Work function and mean nearest-neighbour distance of films that contain oxygen

Below are work function and mean nearest-neighbour distance of 7 films that contain oxygen. We calculated them with Quantum ESPRESSO 7.5 at the PBEsol level.

```
crystal         crystal structure                     film  work function (eV)  mean nearest-neighbour distance (Å)
HfNbO4(100)                 I-4m2                    6.0 Å               2.977                               1.9451
BaCuPbO3(001)                   –  13 Å, Pb at the surface               3.773                               2.1441
LiCoO2(11-20)                R-3m                    4.2 Å               4.388                               1.8663
TiVO4(100)                 Pmn2_1                    3.7 Å               4.576                               1.7675
MgNi2O3(10-10)              P-3m1                   10.3 Å               4.867                               1.9600
TiIrO4(100)                  Cmmm                    6.4 Å               5.703                               1.8945
ZrHfO4(100)                  Cmmm                    3.4 Å               5.854                               2.0444
```

BaCuPbO3(001) has the largest mean nearest-neighbour distance here (2.1441 Å). TiVO4(100) has the smallest (1.7675 Å). Sorting by work function does not bring any clear order into the mean nearest-neighbour distance.